# Crystals of four elements: volume per atom, Young's modulus and bulk modulus

We ran MACE-MPA-0 in MACE 0.3.16 on 14 crystals of four elements. What came out is the volume per atom, Young's modulus and bulk modulus you see in the table.

| crystal | structure | volume per atom (Å³) | Young's modulus (GPa) | bulk modulus (GPa) |
|---|---|---|---|---|
| Co2PdRuSi8 | Pmmm | 14.17 | 100.30 | 162.53 |
| ReWMoO9 | P2/m | 15.48 | 232.63 | 157.39 |
| Ti4AlInN2 | P-6m2 | 13.88 | 239.22 | 148.27 |
| LaSc2AlO6 | R3 | 12.24 | 161.32 | 147.55 |
| HfSiGeN4 | Pm | 13.25 | 82.61 | 143.50 |
| Co2PdPtGe4 | Pm | 14.92 | 149.48 | 141.49 |
| Ti4In2NO | P-3m1 | 14.53 | 178.14 | 137.49 |
| YAlInN3 | P2_1 | 14.56 | 134.06 | 125.75 |
| HfNiBi2O6 | R3 | 13.61 | 127.89 | 109.57 |
| AlGaSbP | Pm | 24.81 | 84.02 | 65.82 |
| BaCu2B2O6 | I4/mcm | 14.82 | 58.89 | 55.63 |
| Zn3CdHg2Se6 | Cm | 27.06 | 44.79 | 46.12 |
| MgCdHg8Se10 | P3m1 | 30.59 | 34.87 | 39.74 |
| CdAu2GeTe4 | Amm2 | 33.33 | 20.18 | 36.12 |

For the volume per atom, the two ends are CdAu2GeTe4 at 33.33 Å³ and LaSc2AlO6 at 12.24 Å³. Put the volume per atom next to the bulk modulus. Mostly, when one goes up, the other goes down.

The trend isn't perfect. Compare ReWMoO9 with HfNiBi2O6. Volume per atom: 15.48 Å³ and 13.61 Å³. Bulk modulus: 157.39 GPa and 109.57 GPa. So ReWMoO9 has the larger volume per atom, but its bulk modulus is higher. Split the table. The 3 crystals that contain cadmium have a mean volume per atom of 30.33 Å³. The others have 15.12 Å³. The volume per atom of YAlInN3 is 14.56 Å³. For BaCu2B2O6 it's 14.82 Å³. Almost the same. But the bulk modulus is 125.75 GPa for one and 55.63 GPa for the other.